# Lattice parameter a and c-axis lattice thermal conductivity at 300 K of crystals of space group I-4m2

This table lists the lattice parameter a and c-axis lattice thermal conductivity at 300 K of 8 crystals of space group I-4m2, calculated with PET-OMAD-S+D3(BJ) in UPET. Unlike the other columns, the mean atomic mass is obtained from the formula alone.

| crystal | a (Å) | c-axis lattice thermal conductivity at 300 K (W/(m K)) | mean atomic mass (u) |
|---|---|---|---|
| Al2BAs3 | 3.73 | 26.16 | 48 |
| Al2GaSb2As | 4.18 | 15.60 | 74 |
| TiGeO4 | 3.68 | 13.20 | 31 |
| Al2InAs3 | 4.07 | 10.55 | 66 |
| ZnCd2S3 | 3.95 | 7.46 | 64 |
| Al2InSb2As | 4.26 | 4.69 | 81 |
| ZnCd2Se3 | 4.13 | 3.98 | 88 |
| ZnCd2Te3 | 4.42 | 3.32 | 112 |

Al2BAs3 shows the highest c-axis lattice thermal conductivity at 300 K in the set, 26.16 W/(m K), while ZnCd2Te3 shows the lowest, 3.32 W/(m K). In general, a higher c-axis lattice thermal conductivity at 300 K is accompanied by a lower mean atomic mass, with some exceptions. The tendency does not hold for Al2GaSb2As and ZnCd2S3. Although the c-axis lattice thermal conductivity at 300 K of Al2GaSb2As is higher (15.60 W/(m K) compared with 7.46 W/(m K)), its mean atomic mass, 74 u, is higher than that of ZnCd2S3, 64 u. The series ZnCd2S3 7.46 W/(m K), ZnCd2Se3 3.98 W/(m K), ZnCd2Te3 3.32 W/(m K) shows the c-axis lattice thermal conductivity at 300 K decreasing with each substitution further down the group. Averaged over the 3 crystals that contain cadmium, the c-axis lattice thermal conductivity at 300 K is 4.92 W/(m K), while the remaining crystals average 14.04 W/(m K).